Ionisation energy and minimum direct gap of films that contain arsenic

Using PySCF with PBE, ionisation energy and minimum direct gap were calculated for 16 films that contain arsenic. The table gives the results. Structures used here were first relaxed at the PBEsol level.

```
crystal            crystal structure                    film  ionisation energy (eV)  minimum direct gap (eV)
K2HgAs(10-10)               P6_3/mmc                   9.0 Å                     2.3                     0.30
Ba2CdAs2(100)                 Cmc2_1                   9.1 Å                     3.4                     0.55
CdAs(010)                       Pbca                  11.7 Å                     4.6                     0.58
In2SbAs(110)                       –  9 Å, Sb at the surface                     4.5                     0.65
Al6SbAs2P3(100)                   C2                  18.0 Å                     5.4                     0.80
In3As2P(11-20)                  P3m1                   6.4 Å                     4.9                     0.82
InAs(110)                zinc blende                   6.4 Å                     4.8                     0.91
ScAlAsP(100)                  Pmn2_1                   6.1 Å                     4.8                     0.93
AlIn2Sb2As(11-20)               P3m1                   8.9 Å                     4.7                     0.98
Al5Sb3As2(100)                 I-4m2                   8.5 Å                     4.8                     1.07
In2AsP(110)                        –  8 Å, As at the surface                     4.8                     1.17
B6As(0001)                      R-3m                   7.9 Å                     5.5                     1.35
Al3In2As5(100)                 I-4m2                   8.3 Å                     5.0                     1.40
In5As4P(11-20)                   R3m                   4.3 Å                     5.0                     1.70
AlInAs2(11-20)                   R3m                   4.2 Å                     5.3                     1.93
AlIn4AsP4(11-20)                 R3m                   4.1 Å                     5.6                     2.06
```

At 2.06 eV, the minimum direct gap of AlIn4AsP4(11-20) is the largest in the set, while K2HgAs(10-10) sits at the bottom with 0.30 eV. The minimum direct gap mostly follows the ionisation energy: the higher the one, the larger the other, with some exceptions. Al6SbAs2P3(100) and In2AsP(110) go against this: Al6SbAs2P3(100) has the higher ionisation energy (5.4 eV against 4.8 eV), yet its minimum direct gap is smaller, 0.80 eV against 1.17 eV. Here too the tendency breaks down. With 4.9 eV, In3As2P(11-20) has a higher ionisation energy than AlIn2Sb2As(11-20) (4.7 eV). Its minimum direct gap of 0.82 eV is nonetheless smaller than the 0.98 eV found for AlIn2Sb2As(11-20). For Al6SbAs2P3(100) the ionisation energy is 5.4 eV and for AlInAs2(11-20) it is 5.3 eV, nearly equal. The minimum direct gap, however, is 0.80 eV for Al6SbAs2P3(100) and 1.93 eV for AlInAs2(11-20). Splitting the table, the 9 crystals that contain indium give a mean minimum direct gap of 1.29 eV, and the remaining ones 0.80 eV.